The electronic permittivity and effective hole mass shown here for 8 crystals that contain phosphorus are calculated values. The unnamed code was used, with r2SCAN as the method. The calculations were done on structures that had previously been relaxed with PBEsol. The mean atomic mass column is obtained from the formula alone, not from the calculations.

| crystal | structure | electronic relative permittivity | mean atomic mass (u) | hole mass (mₑ) |
|---|---|---|---|---|
| Al2AsP | R3m | 7.745 | 40.0 | 0.31 |
| B6P5N | P31m | 8.495 | 19.5 | 0.37 |
| GaAlP2 | Pmc2_1 | 8.279 | 39.7 | 0.37 |
| Mg3SiGe2P3N3 | P31m | 6.937 | 31.8 | 0.37 |
| Mg3Si2GeP3N3 | P31m | 6.668 | 28.1 | 0.40 |
| B2PN | Cm | 7.361 | 16.7 | 0.47 |
| B3P2N | Cmc2_1 | 8.066 | 18.1 | 0.54 |
| B6PN5 | P31m | 5.403 | 13.8 | 0.63 |

In general, the effective hole mass is smaller where the mean atomic mass is higher. This does not hold for every pair. Mg3Si2GeP3N3 has a higher mean atomic mass than B6P5N (28.1 u against 19.5 u), but a larger effective hole mass (0.40 mₑ against 0.37 mₑ). The 4 crystals that contain boron have a mean effective hole mass of 0.50 mₑ, the others one of 0.36 mₑ.